The table below lists the maximum zone-centre phonon frequency without LO shift, density and minimum optical phonon frequency of 7 crystals of space group P4mm that contain oxygen, all calculated with PET-OMat-S in UPET.

```
crystal,"max. phonon at Γ, no LO shift (cm⁻¹)",density (g/cm³),min. optical phonon at Γ (cm⁻¹)
Ta3VO10,1037.25,4.9,-190.04
W3MoO12,1013.32,6.1,-151.98
Ta3SbO10,1003.69,5.1,-158.22
YbHfWO6,890.34,8.3,-95.06
YbZrWO6,871.96,7.1,-99.24
YbTiWO6,807.87,7.1,-88.25
NiBiO3,618.52,8.7,-101.16
```

The maximum zone-centre phonon frequency without LO shift and the density broadly run against each other here: where the first is higher, the second is usually lower. The trend breaks for YbHfWO6 relative to YbTiWO6, where a higher maximum zone-centre phonon frequency without LO shift (890.34 cm⁻¹ rather than 807.87 cm⁻¹) comes with a density that is higher, namely 8.3 g/cm³ rather than 7.1 g/cm³. Looking at the density, the extremes are NiBiO3 at 8.7 g/cm³ and Ta3VO10 at 4.9 g/cm³.

In the phonon table, any negative frequency should be read as an imaginary one. An imaginary frequency means the structure is not stable in this form.